## Computed outward shift of the neighbours, maximum shift of a host atom and maximum gap near the Fermi level for a set of point defects in crystals that contain oxygen

This table shows the outward shift of the neighbours, maximum shift of a host atom and maximum gap near the Fermi level of 9 point defects in crystals that contain oxygen. None of the values is measured: all were calculated in the unnamed code with r2SCAN.

```
crystal	crystal structure	defect	mean outward shift of neighbours (Å)	max. shift of a host atom (Å)	max. gap near the Fermi level (eV)
Si3GeO8	P1	O vacancy (site 2 of 8), cell of 23 atoms	-0.2	0.407	4.867
Na2LiRh3O6	C2/m	Rh-on-Na antisite, cell of 36 atoms	0.0	0.101	1.016
K3Ta2NbO9	P4/mmm	Nb-on-Ta antisite, cell of 30 atoms	0.0	0.066	2.021
TaNbO5	Pm	Nb-on-Ta antisite, cell of 28 atoms	0.0	0.033	2.254
La2O3	P-3m1	O vacancy (4-fold site), cell of 29 atoms	0.1	0.099	3.320
AlCuO2	P6_3/mmc	Al vacancy, −2.4% biaxial strain in the (0001) plane, cell of 31 atoms	0.1	0.126	1.826
Sc2AlGaO6	R3	Sc vacancy (site 2 of 2), cell of 39 atoms	0.1	0.202	4.211
LaYAl2O6	R32	Y vacancy, cell of 39 atoms	0.2	0.214	4.914
Y2Zr2O7	Fd-3m	Y vacancy, cell of 43 atoms	0.2	0.345	3.441
```

Of all the crystals listed, the Y vacancy in LaYAl2O6 has the largest maximum gap near the Fermi level, at 4.914 eV. The smallest maximum gap near the Fermi level belongs to the Rh-on-Na antisite in Na2LiRh3O6, at 1.016 eV. Crystals with a larger maximum gap near the Fermi level tend to have a larger maximum shift of a host atom as well. The Nb-on-Ta antisite in TaNbO5 and the Rh-on-Na antisite in Na2LiRh3O6 are one example that goes against this tendency. The Nb-on-Ta antisite in TaNbO5 has the larger maximum gap near the Fermi level (2.254 eV against 1.016 eV), but its maximum shift of a host atom is smaller: 0.033 Å against 0.101 Å. A similar maximum gap near the Fermi level does not mean a similar maximum shift of a host atom. The O vacancy in Si3GeO8 (4.867 eV) and the Y vacancy in LaYAl2O6 (4.914 eV) show this, with maximum shifts of a host atom of 0.407 Å and 0.214 Å.